Here we consider 13 crystals that contain sulfur and report their Fermi velocity, volume per atom and density of states near the Fermi level, which were calculated at the r2SCAN level with GPAW. Note that the mean atomic mass is determined by the composition, not by the calculations.

| crystal | mean Fermi velocity (×10⁵ m/s) | volume per atom (Å³) | DOS within 0.2 eV of the Fermi level (states/eV per atom) | mean atomic mass (u) |
|---|---|---|---|---|
| LuS (rock salt) | 9.716 | 19.249 | 0.40 | 103.5 |
| ZnPbSeS (P4/mmm) | 7.314 | 23.024 | 0.19 | 95.9 |
| SbS (NiAs type) | 8.842 | 22.627 | 0.44 | 76.9 |
| ZnSnSeS (P4/mmm) | 8.732 | 21.610 | 0.21 | 73.8 |
| InS (rock salt) | 7.939 | 22.274 | 0.47 | 73.4 |
| NbS (I4_1md) | 4.706 | 15.589 | 0.55 | 62.5 |
| ZrS (NiAs type) | 4.033 | 17.678 | 0.38 | 61.6 |
| Al2TeS (P4/mmm) | 8.845 | 21.456 | 0.33 | 53.4 |
| CuS (zinc blende) | 5.039 | 17.362 | 0.80 | 47.8 |
| ScNbCS (R3m) | 3.200 | 14.338 | 0.27 | 45.5 |
| FeS (rock salt) | 2.191 | 15.656 | 1.07 | 44.0 |
| KS (P6_3/mmc) | 0.706 | 40.462 | 3.33 | 35.6 |
| KS (rock salt) | 1.115 | 32.399 | 3.60 | 35.6 |

- Crystals with a higher Fermi velocity tend to have a higher mean atomic mass as well.
- Not every pair follows this pattern. Although Al2TeS has a higher Fermi velocity than ZnPbSeS, 8.845 ×10⁵ m/s versus 7.314 ×10⁵ m/s, its mean atomic mass of 53.4 u is lower than that of ZnPbSeS, which is 95.9 u.
- Of all entries, LuS shows the highest Fermi velocity and KS (P6_3/mmc) the lowest.

The calculations leave open whether all of these crystals can be made. Several exist, so far, only on paper.